Calculated surface energy and mean nearest-neighbour distance for films that contain cobalt

For 13 films that contain cobalt, surface energy and mean nearest-neighbour distance were computed using PET-OMat-S in UPET, and the results are collected below.

```
crystal           crystal structure    film  surface energy (J/m²)  mean nearest-neighbour distance (Å)
AlFeCo2(110)                Heusler   6.0 Å                  2.312                               2.4237
Al3CoAu(11-20)                 P3m1   8.2 Å                  1.306                               2.4518
BaCoCuAs2(100)                I-4m2   8.3 Å                  0.547                               2.5296
NbAlCoRu(110)                  P4mm   6.5 Å                  1.974                               2.5440
CoAg(11-20)                    R-3m   6.8 Å                  1.070                               2.5093
FeCoNi2(110)                   Pmm2   4.1 Å                  2.008                               2.3996
TiCoSi(001)                    Pnma  13.8 Å                  2.521                               2.3716
Co2Cu(001)                     P2/m   6.2 Å                  1.691                               2.4316
SrCoAgAs2(100)               P4/nmm   8.7 Å                  0.735                               2.5870
Co2Cu3(001)                    Immm  18.4 Å                  1.799                               2.4335
MnAl2Co(110)                 P4/mmm   7.9 Å                  1.914                               2.4614
Al5CoNi2Rh2(100)               C2/m   5.9 Å                  1.799                               2.4143
TiAl2CoPt2(010)                Amm2   7.8 Å                  1.730                               2.4692
```

Crystals with a higher surface energy mostly have a smaller mean nearest-neighbour distance, though not in every case. NbAlCoRu(110) and Al3CoAu(11-20) go against this: NbAlCoRu(110) has the higher surface energy (1.974 J/m² against 1.306 J/m²), yet its mean nearest-neighbour distance is larger, 2.5440 Å against 2.4518 Å. At 2.521 J/m², the surface energy of TiCoSi(001) is the highest in the set, while BaCoCuAs2(100) sits at the bottom with 0.547 J/m².